**Crystals of space group P4_2/mnm and their calculated density and lattice parameter a**

Calculations with HSE06 in the unnamed code give the density and lattice parameter a listed below for 10 crystals of space group P4_2/mnm.

\begin{tabular}{lrr}
\hline
crystal & density (g/cm³) & a (Å) \\
\hline
TiO2 & 4.29 & 4.581 \\
GaN & 5.84 & 5.469 \\
ScN & 3.32 & 5.762 \\
V2WO6 & 6.66 & 4.605 \\
VO2 & 4.72 & 4.525 \\
MoO2 & 6.28 & 4.622 \\
NbO2 & 5.96 & 4.938 \\
AlN & 3.15 & 5.281 \\
TaO2 & 10.10 & 4.958 \\
TiSe2 & 5.06 & 6.171 \\
\hline
\end{tabular}

Among these crystals, the density of TaO2 is the highest, at 10.10 g/cm³. That of AlN is the lowest, at 3.15 g/cm³. Within this table, the lattice parameter a and the density appear to be unrelated. The series VO2 4.72 g/cm³, NbO2 5.96 g/cm³, TaO2 10.10 g/cm³ exchanges one element for the next heavier member of its group. At each step, the density becomes larger. Although the lattice parameter a of NbO2 (4.938 Å) is close to that of TaO2 (4.958 Å), their density differs clearly: 5.96 g/cm³ against 10.10 g/cm³. The mean density is 4.10 g/cm³ for the 3 crystals that contain nitrogen and 6.15 g/cm³ for the others.